The table holds 6 crystals of space group Pna2_1. It lists their band gaps. Quantum ESPRESSO was used to compute these with LDA. The mean atomic mass is not a calculated result. It follows from the formula.

```
crystal  band gap (eV)  mean atomic mass (u)
MgGeN2             3.0                 31.24
MgSiAs2            1.3                 50.56
LiGaO2             3.5                 27.17
ZnSiN2             3.7                 30.37
MgSiP2             1.7                 28.58
MgSiN2             4.3                 20.10
```

The largest band gap belongs to MgSiN2, with 4.3 eV. The smallest belongs to MgSiAs2, with 1.3 eV. The band gap mostly falls as the mean atomic mass grows. A few crystals may break this pattern.

MgGeN2 and MgSiP2 go against this tendency. MgGeN2 has the higher mean atomic mass, 31.24 u against 28.58 u. Yet its band gap is larger, 3.0 eV against 1.7 eV. Only one element differs along MgSiN2 4.3 eV, MgSiP2 1.7 eV, MgSiAs2 1.3 eV. It moves down the periodic table within its group. The band gap goes down each time.

With LDA, calculated band gaps tend to be smaller than measured band gaps.